**Crystals with the spinel structure: minimum direct gaps**

This brief covers 8 crystals with the spinel structure. Their minimum direct gaps, as listed in the table, were calculated with PBE in VASP. The geometries were not optimised in these runs but taken from relaxations performed with PBEsol. Unlike the other columns, the mean atomic mass is determined by the formula alone.

```
crystal   mean atomic mass (u)  minimum direct gap (eV)
In2CdS4                     67                     1.46
Lu2MgS4                     72                     1.95
Ga2CdS4                     54                     1.69
ZnIn2Se4                    87                     0.39
Lu2ZnS4                     78                     0.72
ZnGa2O4                     38                     2.76
Sc2ZnO4                     31                     3.07
Al2CdS4                     42                     2.60
```

Of all entries, the minimum direct gap is largest for Sc2ZnO4, at 3.07 eV, and smallest for ZnIn2Se4, at 0.39 eV. Crystals with a larger minimum direct gap tend to have a lower mean atomic mass. Lu2MgS4 and In2CdS4 run against this tendency. The minimum direct gap of Lu2MgS4 is larger (1.95 eV against 1.46 eV), yet its mean atomic mass is higher (72 u against 67 u). The group series Al2CdS4 2.60 eV, Ga2CdS4 1.69 eV, In2CdS4 1.46 eV shows a steady decrease in minimum direct gap from each member to the next.